Calculated mean nearest-neighbour distance and density of crystals of space group F-43m

Scope: 6 crystals of space group F-43m. Quantities: mean nearest-neighbour distance and density. Method: PET-OMat-S, run in UPET. No calculation is needed for the mean atomic mass, which follows from the formula.

```
crystal     mean nearest-neighbour distance (Å)  mean atomic mass (u)  density (g/cm³)
Ni4SiGeO8                                 1.826                 33.11              5.5
BaSrNiWO6                                 2.150                 56.35              7.0
MnAlNiSi                                  2.452                 42.17              6.2
TaMnAlCo                                  2.571                 80.45             10.2
CsKAgSbCl6                                2.900                 61.43              3.3
KEuHfNbO6                                 2.200                 55.84              6.7
```

Crystals with a higher mean atomic mass mostly have a larger mean nearest-neighbour distance as well. Compare BaSrNiWO6 and MnAlNiSi. The mean atomic mass is 56.35 u for BaSrNiWO6 and 42.17 u for MnAlNiSi, and the mean nearest-neighbour distance is 2.150 Å for BaSrNiWO6 and 2.452 Å for MnAlNiSi. The crystal with the higher mean atomic mass thus has the smaller mean nearest-neighbour distance, against the tendency. The mean nearest-neighbour distance is largest for CsKAgSbCl6, at 2.900 Å, and smallest for Ni4SiGeO8, at 1.826 Å.

Some of these crystals exist only on paper, and calculations of this kind do not show which ones can be made.